### Crystals of space group P4mm: minimum optical phonon frequency, maximum zone-centre phonon frequency without LO shift and formation energy

Calculated minimum optical phonon frequency, maximum zone-centre phonon frequency without LO shift and formation energy of 17 crystals of space group P4mm. Method SevenNet-0, program SevenNet.

```
crystal	min. optical phonon at Γ (cm⁻¹)	max. phonon at Γ, no LO shift (cm⁻¹)	formation energy (eV/atom)
Sr2HfTiO6	-200	752	-3.2770
SrZr2PbO6	-69	746	-2.8357
BaZrTiSnO6	-130	800	-2.7584
Ba2TiPbO6	61	664	-2.4299
ZrTiSn2O6	-52	785	-2.3806
ZrTiGe2O6	-182	881	-2.2363
HfSnPb2O6	-56	739	-2.0209
ZrHfTi2N4	99	606	-1.7650
CaTiS3	25	480	-1.4710
HfV3CN3	45	557	-1.0421
NbAlCoIr	92	324	-0.5992
TiTaCr2C2	111	738	-0.5302
TaAlCoNi	107	280	-0.4649
Li2Be2GeS	-217	401	-0.4443
TiTaCo9W	76	229	-0.1893
TaW2Mo	68	160	-0.1505
ZnCrInFe	87	189	0.2129
```

ZnCrInFe tops the table in formation energy with 0.2129 eV/atom, and Sr2HfTiO6 comes last with -3.2770 eV/atom. Maximum zone-centre phonon frequency without LO shift tends to fall as formation energy rises in this table. An exception is ZrTiGe2O6: its formation energy is higher than that of SrZr2PbO6 (-2.2363 eV/atom against -2.8357 eV/atom), yet its maximum zone-centre phonon frequency without LO shift is higher (881 cm⁻¹ against 746 cm⁻¹). The same holds for TiTaCr2C2 against CaTiS3, where the formation energy is higher for TiTaCr2C2 (-0.5302 eV/atom against -1.4710 eV/atom) while the maximum zone-centre phonon frequency without LO shift is higher (738 cm⁻¹ against 480 cm⁻¹). Mean formation energy: -2.5627 eV/atom for the 7 crystals that contain oxygen, -0.6444 eV/atom for the rest.

Any negative frequency in the table represents an imaginary phonon mode, meaning that the structure cannot be stable in this form.